**Crystals of space group P-4m2 that contain molybdenum and their mean nearest-neighbour distance, formation energy and maximum atomic spin moment**

Here you find calculated mean nearest-neighbour distance, formation energy and maximum atomic spin moment for 9 crystals of space group P-4m2 that contain molybdenum. The method is PBE, and the program is VASP. No calculation is needed for the mean atomic mass. The formula gives it.

| crystal | mean nearest-neighbour distance (Å) | formation energy (eV/atom) | mean atomic mass (u) | max. spin moment of an atom (μB) |
|---|---|---|---|---|
| FeCo3Pt3Mo | 2.623 | -0.121 | 114.23 | 2.965 |
| La2FeMoGe2 | 2.755 | -0.385 | 95.81 | 2.354 |
| La2FeMoPb2 | 2.955 | 0.045 | 140.67 | 2.334 |
| La2FeMoSn2 | 2.903 | -0.189 | 111.17 | 2.233 |
| Co4Ni3Mo | 2.496 | 0.014 | 63.47 | 1.876 |
| Zr2HfMoO8 | 2.094 | -2.974 | 48.74 | 1.713 |
| HfMoSe4 | 2.683 | -0.485 | 98.39 | 1.691 |
| Nb2Co8CuMo | 2.469 | -0.046 | 68.06 | 0.892 |
| Co3Pt3Mo2 | 2.649 | -0.056 | 119.24 | 0.838 |

As a rule, a larger mean nearest-neighbour distance comes with a higher mean atomic mass. There may be exceptions. Not all crystals follow it. La2FeMoGe2 has a larger mean nearest-neighbour distance than FeCo3Pt3Mo, 2.755 Å versus 2.623 Å. Its mean atomic mass, however, is lower: 95.81 u versus 114.23 u. There is a further exception. La2FeMoSn2 has a larger mean nearest-neighbour distance than Co3Pt3Mo2, 2.903 Å against 2.649 Å. Its mean atomic mass, however, is lower. The values are 111.17 u for La2FeMoSn2 and 119.24 u for Co3Pt3Mo2. In the series La2FeMoGe2 2.755 Å, La2FeMoSn2 2.903 Å, La2FeMoPb2 2.955 Å, one element is replaced by the next one down its group. Each time, the mean nearest-neighbour distance increases.